The table lists the density of states near the Fermi level, volume per atom and formation energy of 13 crystals that contain sulfur. All values were calculated with PBEsol in the unnamed code.

| crystal | structure | DOS within 0.2 eV of the Fermi level (states/eV per atom) | volume per atom (Å³) | formation energy (eV/atom) |
|---|---|---|---|---|
| WSO6 | P4/mmm | 0.452 | 12.01 | -1.0084 |
| MnFeSeS | R3m | 0.490 | 14.38 | -0.2548 |
| In2Co3S2 | R-3m | 0.713 | 15.14 | -0.4051 |
| TiCr3S6 | R3 | 0.379 | 15.76 | -0.9198 |
| NaW2S4 | P2/m | 0.600 | 18.79 | -0.7061 |
| ScPS2 | C2/c | 0.370 | 18.96 | -0.9333 |
| InAu2BS4 | I-4 | 0.052 | 19.34 | -0.2253 |
| YCrAsS | P4/nmm | 0.259 | 19.80 | -0.9347 |
| ReMoS6 | P4/m | 0.358 | 20.18 | -0.2743 |
| ReWS6 | P4/m | 0.358 | 20.27 | -0.2439 |
| GaIn3S4 | Cmmm | 0.348 | 21.09 | -0.4588 |
| BaTaS3 | P6_3/mmc | 0.287 | 22.44 | -1.5806 |
| HgGeTeS | P4/mmm | 0.259 | 23.64 | -0.0370 |

Compare the density of states near the Fermi level with the volume per atom. Where the density of states near the Fermi level is higher, the volume per atom tends to be smaller. An exception is GaIn3S4. Its density of states near the Fermi level of 0.348 states/eV per atom is higher than the 0.052 states/eV per atom of InAu2BS4. Its volume per atom of 21.09 Å³ is larger than the 19.34 Å³ of InAu2BS4. In2Co3S2 and WSO6 also depart from the tendency: In2Co3S2 has the higher density of states near the Fermi level (0.713 states/eV per atom against 0.452 states/eV per atom), yet its volume per atom is larger (15.14 Å³ against 12.01 Å³). No crystal in the table has a density of states near the Fermi level above that of In2Co3S2, which is 0.713 states/eV per atom. No crystal has one below that of InAu2BS4, which is 0.052 states/eV per atom.